Computed formation energy, Debye temperature and lattice parameter a of crystals of space group Fm-3m that contain carbon

We calculated formation energy, Debye temperature and lattice parameter a for 9 crystals of space group Fm-3m that contain carbon with PBEsol in VASP, and the results are collected in the table below.

| crystal | formation energy (eV/atom) | elastic Debye temperature (K) | a (Å) |
|---|---|---|---|
| Ni6Cu2C | −0.005 | 446.02 | 7.155 |
| MgMn6InC2 | −0.023 | 539.52 | 7.697 |
| In2Ni6C | −0.166 | 358.72 | 7.494 |
| Zn2Ni6C | −0.219 | 476.25 | 7.212 |
| Y6ZnGaC2 | −0.385 | 365.94 | 9.628 |
| Y6AlGaC2 | −0.486 | 430.54 | 9.644 |
| Y6GaInC2 | −0.555 | 407.40 | 9.672 |
| Sc6InSnC2 | −0.806 | 534.03 | 8.987 |
| Sc6In2CN | −0.992 | 534.32 | 8.923 |

There is no obvious pattern connecting lattice parameter a with Debye temperature in the table. The highest Debye temperature in the table belongs to MgMn6InC2, at 539.52 K, and the lowest to In2Ni6C, at 358.72 K.